Listed below are 10 films that contain oxygen. For each, the ionisation energy, electron affinity and minimum direct gap were obtained by calculation with HSEsol in VASP 6.6.1. The structures used here are those obtained earlier by relaxation with PBEsol.

```
crystal            crystal structure                     film  ionisation energy (eV)  electron affinity (eV)  minimum direct gap (eV)
Sc2InCu3O6(11-20)                  –  10 Å, In at the surface                    5.09                     3.1                      2.1
LaNbSi2O8(100)                 I-4m2                    6.9 Å                    8.37                     4.3                      4.1
Li9CuO5(311)                       –  14 Å, Cu at the surface                    4.14                     1.0                      3.5
SiGeO4(100)                  P-42_1m                    4.3 Å                   10.01                     5.0                      5.0
TiO2(001)                   P4_2/mnm                    5.9 Å                    7.92                     3.7                      4.2
KBrO3(11-20)                     R3m                    8.9 Å                    7.70                     2.0                      5.7
ZrO2(100)                   P4_2/nmc                    8.9 Å                    6.13                     1.6                      4.6
NaLi9O5(311)                       –  14 Å, Na at the surface                    3.50                     1.0                      2.6
Ba2SO(11-20)                    R-3m                    4.1 Å                    4.48                     1.3                      3.1
SiO2(0001)                    P3_121                    9.1 Å                    9.66                     4.3                      5.4
```

The largest minimum direct gap in the table belongs to KBrO3(11-20), with 5.7 eV, and the smallest to Sc2InCu3O6(11-20), with 2.1 eV. Crystals with a larger minimum direct gap tend to have a higher ionisation energy as well. The tendency does not hold for Li9CuO5(311) and Sc2InCu3O6(11-20). With a minimum direct gap of 3.5 eV, Li9CuO5(311) exceeds Sc2InCu3O6(11-20) (2.1 eV), but the ionisation energy of Li9CuO5(311), 4.14 eV, is lower than that of Sc2InCu3O6(11-20), 5.09 eV. Another case of this kind concerns KBrO3(11-20) and LaNbSi2O8(100). Although the minimum direct gap of KBrO3(11-20) (5.7 eV) is larger than that of LaNbSi2O8(100) (4.1 eV), the ionisation energy of KBrO3(11-20), 7.70 eV, is lower than the 8.37 eV found for LaNbSi2O8(100).